**Properties of crystals that contain gallium: elastic constant C11, elastic constant C33 and elastic constant C13**

For each of 13 crystals that contain gallium, the table records the elastic constant C11, elastic constant C33 and elastic constant C13 as calculated with SevenNet-l3i5 in SevenNet.

```
crystal    structure  C11 (GPa)  C33 (GPa)  C13 (GPa)
AlGaIn2O6      P-6m2        260     268.05     119.27
Y2GaN3          P3m1        159     110.60     113.62
Al2GaB2N5        R3m        180     566.49     107.34
YGa2InO6          R3        274     240.52     105.64
Mg3ScGaO6        R3m        218     218.46      86.33
GaBiTeO6        P312        236     155.59      81.33
Ga4AgPt       P4/mmm         87      63.18      59.96
CaZn2Ga2      P4/nmm         74      89.74      49.18
GaCuS2          P3m1        104     139.51      39.26
Ga4C            R-3m         59      92.78      37.64
Al2GaInP4       P3m1        121     148.30      36.97
Ga5SbAs3P        R3m        104     104.50      36.17
GaHg2          P-62m         29      22.37      24.55
```

No crystal in the table exceeds the elastic constant C33 of Al2GaB2N5, which is 566.49 GPa, and none falls below that of GaHg2, which is 22.37 GPa. Crystals with a higher elastic constant C33 tend to have a higher elastic constant C11 as well, although the relation is not strict.

The tendency does not hold for Al2GaB2N5 and YGa2InO6. With an elastic constant C33 of 566.49 GPa, Al2GaB2N5 exceeds YGa2InO6 (240.52 GPa), while its elastic constant C11 of 180 GPa is lower than the 274 GPa of YGa2InO6. Averaged over the 3 crystals that contain aluminium, the elastic constant C33 is 327.61 GPa. The remaining crystals average 123.72 GPa.